Using CP2K with PBE, the band gaps were calculated for 9 crystals that contain fluorine, and the results are collected in the table below. The crystal structures used here had been relaxed beforehand with a different method, LDA. The mean atomic mass does not come from the calculations, since it is fixed by the chemical formula.

| crystal | mean atomic mass (u) | band gap (eV) |
|---|---|---|
| Cs2TlFeF6 (Fm-3m) | 64.00 | 0.68 |
| Cs2HfF6 (P-3m1) | 62.03 | 7.86 |
| ZnPbF4 (Cmmm) | 58.10 | 3.32 |
| Cs2SnF6 (P-3m1) | 55.39 | 5.79 |
| Cs2ZrF6 (P-3m1) | 52.34 | 7.10 |
| Cs2TiF6 (P-3m1) | 47.52 | 5.12 |
| CsKMoF6 (F-43m) | 42.44 | 0.00 |
| CdCoF4 (P4/mmm) | 41.22 | 1.54 |
| RbGaF4 (I-4m2) | 38.53 | 5.35 |

No clear tendency links the mean atomic mass to the band gap in these results. For Cs2TiF6 5.12 eV, Cs2ZrF6 7.10 eV, Cs2HfF6 7.86 eV, where only one element is replaced by the next one down its group, the band gap goes up with each step. Of the crystals in the table, Cs2HfF6 has the largest band gap, at 7.86 eV, and CsKMoF6 has the smallest band gap, at 0.00 eV.